**Point defects in crystals that contain niobium: change in volume per atom and distance to the site's neighbours**

The table lists the change in volume per atom and distance to the site's neighbours of 15 point defects in crystals that contain niobium, calculated with PBE in GPAW 26.7.0.

| crystal | crystal structure | defect | change in volume (%) | mean distance to neighbours (Å) |
|---|---|---|---|---|
| TaNb2N3 | P-6m2 | 8.33% C | 0.352 | 2.23 |
| Ta2NbAl9 | Fmmm | W-doped, cell of 36 atoms | -0.657 | 2.82 |
| TaNbCN | P3m1 | 25% F, −2.4% biaxial strain in the (0001) plane | 2.167 | 2.44 |
| Nb2C | CdI2 type | 11.1% S | 2.473 | 2.34 |
| Ba2TiNbO6 | P4/mmm | 16.7% Cl | 21.190 | 2.92 |
| TaNb3Al12 | Pmmm | 8.33% Ge | -0.120 | 2.85 |
| Nb2AsP | Pc | Ta-doped, cell of 32 atoms | -0.020 | 2.59 |
| TaNb3C2 | P3m1 | F-doped, cell of 24 atoms | 0.524 | 2.32 |
| TaNbC2 | P-6m2 | 25% P, +1.5% biaxial strain in the (0001) plane | 6.288 | 2.54 |
| TaNbN2 | P-6m2 | 25% V | -2.156 | 2.17 |
| NbN | NiAs type | 25% P | 11.789 | 2.53 |
| NbSb2 | C2/m | 25% W | -1.288 | 2.92 |
| Ta2NbVC2 | P3m1 | 25% Ti | 0.894 | 2.15 |
| NbAsP | C2/m | 16.7% W | -1.079 | 2.65 |
| NbGe2 | P6_222 | 16.7% Ta | -0.039 | 2.81 |

No clear relation between change in volume per atom and distance to the site's neighbours was seen in this table. Ba2TiNbO6 with 16.7% Cl had the largest change in volume per atom in the table (21.190 %), and TaNbN2 with 25% V had the smallest change in volume per atom (-2.156 %).